# Data for films that contain mercury: electron affinity, band gap and ionisation energy

This table holds calculated electron affinity, band gap and ionisation energy for 7 films that contain mercury. I ran the calculations in SIESTA 5.4.2 at the WC level. Before the calculations, the crystal structures had been relaxed with PBEsol.

| crystal | crystal structure | film | electron affinity (eV) | band gap (eV) | ionisation energy (eV) |
|---|---|---|---|---|---|
| CdHgTeS(11-20) | P3m1 | 6.5 Å | 3.650 | 1.7 | 5.37 |
| ZnCdHgTe3(010) | Imm2 | 9.0 Å | 3.734 | 1.4 | 5.12 |
| HgS(110) | zinc blende | 6.3 Å | 4.097 | 1.2 | 5.32 |
| HgSe(110) | zinc blende | 6.6 Å | 4.345 | 1.0 | 5.32 |
| ZrHgS3(11-20) | R-3c | 13.2 Å | 5.165 | 0.9 | 6.11 |
| Hg5SeS4(100) | I-4m2 | 8.4 Å | 4.604 | 0.9 | 5.53 |
| ZnHg3Te2Se2(010) | Cm | 10.9 Å | 4.180 | 0.9 | 5.05 |

As a rule, the band gap falls as the electron affinity rises in this table, though not in every case. The tendency does not hold for HgSe(110) and ZnHg3Te2Se2(010). The electron affinity of HgSe(110) is larger (4.345 eV against 4.180 eV), but its band gap (1.0 eV) is larger than that of ZnHg3Te2Se2(010) (0.9 eV). Averaged over the 3 crystals that contain tellurium, the electron affinity is 3.855 eV. For the rest it is 4.553 eV. No crystal here has an electron affinity above that of ZrHgS3(11-20) (5.165 eV) or below that of CdHgTeS(11-20) (3.650 eV).